A table of computed mean nearest-neighbour distance, bulk modulus and Young's modulus for crystals of three elements

Using EAM in LAMMPS, we computed the mean nearest-neighbour distance, bulk modulus and Young's modulus of 8 crystals of three elements. The table summarizes these results.

```
crystal   structure  mean nearest-neighbour distance (Å)  bulk modulus (GPa)  Young's modulus (GPa)
Fe2CoPt        Cmcm                                2.443              240.81                  223.1
Ni3PdPt4       P4mm                                2.580              222.01                  172.2
CoNi3Pt2         Cm                                2.514              200.33                  163.5
AlCoPt2         R3m                                2.654              199.35                  165.2
NiCu2Pt          Cm                                2.522              174.77                  161.9
Co2NiCu        Imm2                                2.505              165.39                  177.7
FeCoNi         P2/m                                2.503              154.10                  150.1
Al2Co2Cu       R-3m                                2.582               89.27                   97.4
```

Among these crystals, the bulk modulus is highest for Fe2CoPt (240.81 GPa). It is lowest for Al2Co2Cu (89.27 GPa). We observe a positive trend between the bulk modulus and the Young's modulus. Exceptions may occur. CoNi3Pt2 and Co2NiCu form an exception. CoNi3Pt2 leads in bulk modulus, with 200.33 GPa against 165.39 GPa. Its Young's modulus is lower nonetheless, with 163.5 GPa against 177.7 GPa. The 5 crystals that contain platinum have a mean bulk modulus of 207.45 GPa. The remaining crystals average 136.25 GPa.